**Bulk modulus, volume per atom and minimum optical phonon frequency computed for crystals that contain indium**

The following table gives calculated values of bulk modulus, volume per atom and minimum optical phonon frequency for 8 crystals that contain indium. All calculations used PBEsol and were run in VASP.

```
crystal,bulk modulus (GPa),volume per atom (Å³),min. optical phonon at Γ (cm⁻¹)
AlInCu2O4 (P2/m),155.3,11.75,53.84
LiInPtSn (F-43m),96.7,17.80,93.44
Ga2InAsP2 (Cm),73.1,22.58,70.05
Al2InAsP2 (Cm),75.2,22.76,77.29
GaIn3SbP3 (Pmm2),60.9,25.92,42.33
InSb (C2/m),50.8,26.16,13.68
In3Bi (Fm-3m),43.3,27.52,59.02
AlGaIn2Sb4 (Cm),46.1,31.76,34.36
```

Of all entries, AlGaIn2Sb4 has the largest volume per atom (31.76 Å³) and AlInCu2O4 the smallest (11.75 Å³). The volume per atom and the bulk modulus tend to run in opposite directions: where the volume per atom is larger, the bulk modulus is usually lower. Compare Al2InAsP2 and Ga2InAsP2: the volume per atom is 22.76 Å³ for Al2InAsP2 and 22.58 Å³ for Ga2InAsP2, so Al2InAsP2 has the larger volume per atom. Its bulk modulus, however, is higher: 75.2 GPa against 73.1 GPa. Split the table into the 3 crystals that contain antimony and the rest. The mean volume per atom is 27.95 Å³ for the first group and 20.48 Å³ for the second.